Log entry: band gap and lattice parameter a of crystals of space group P3m1

The numbers in this table are calculated, not measured: band gap and lattice parameter a for 8 crystals of space group P3m1, from PBE+D3 runs in SIESTA.

```
crystal	band gap (eV)	a (Å)
Hg8Te2Se3S3	0.000	4.38
AlGa2InAs4	0.000	4.12
AlGa2InSb4	0.000	4.44
NaPTeSe	0.189	4.55
AlGaSbAs	0.280	4.21
ZnCdSeS	0.814	4.02
AlGa2InP4	0.875	3.95
MgCd3Te4	1.184	4.60
```

Sorting by band gap leaves the lattice parameter a column without any clear trend.